Each row of the table is one of 9 crystals that contain lithium. The columns give the mean nearest-neighbour distance, band gap and density. All entries were obtained with r2SCAN in VASP 6.6.1.

| crystal | structure | mean nearest-neighbour distance (Å) | band gap (eV) | density (g/cm³) |
|---|---|---|---|---|
| Li2TaBiO6 | R3 | 1.976 | 2.05 | 7.5 |
| LiCoO2 | R-3m | 1.958 | 1.85 | 5.1 |
| LiAsCl6 | R-3 | 2.312 | 1.57 | 2.7 |
| Li2Sc2Sn | P4/mbm | 2.641 | 0.00 | 3.7 |
| Li2Pb5 | P4/mbm | 3.143 | 0.00 | 9.3 |
| Li6SeC | P-6m2 | 2.171 | 0.00 | 2.1 |
| KLi | CsCl type | 3.939 | 0.00 | 0.8 |
| LiFeSb | P4/nmm | 2.712 | 0.00 | 5.8 |
| LiGa2Pd | P4/mmm | 2.704 | 0.00 | 7.4 |

KLi has the largest mean nearest-neighbour distance of the table, 3.939 Å. LiCoO2 has the smallest, 1.958 Å. The table shows a tendency. A larger band gap usually comes with a smaller mean nearest-neighbour distance. Li2TaBiO6 and LiCoO2 go against this tendency. Li2TaBiO6 has the larger band gap, 2.05 eV against 1.85 eV. Yet its mean nearest-neighbour distance is larger, 1.976 Å against 1.958 Å.